For 12 crystals with the fluorite structure the table gives refractive index and volume per atom. The numbers were calculated with PBEsol, run in VASP.

```
crystal  long-wavelength refractive index  volume per atom (Å³)
CaCl2                                1.79                24.293
BaCl2                                1.75                31.968
CdF2                                 1.69                13.093
SrH2                                 1.96                16.247
ThO2                                 2.21                14.334
BeF2                                 1.60                 7.687
MgF2                                 1.46                 9.947
CeO2                                 2.80                13.106
SrBr2                                1.85                32.567
TiO2                                 3.17                 9.116
HfO2                                 2.31                10.544
SiO2                                 2.09                 7.835
```

The largest volume per atom belongs to SrBr2, at 32.567 Å³, and the smallest volume per atom to BeF2, at 7.687 Å³. Sorting by refractive index does not put the volume per atom in any recognisable order. The 5 crystals that contain oxygen have a mean volume per atom of 10.987 Å³. For the others it is 19.400 Å³.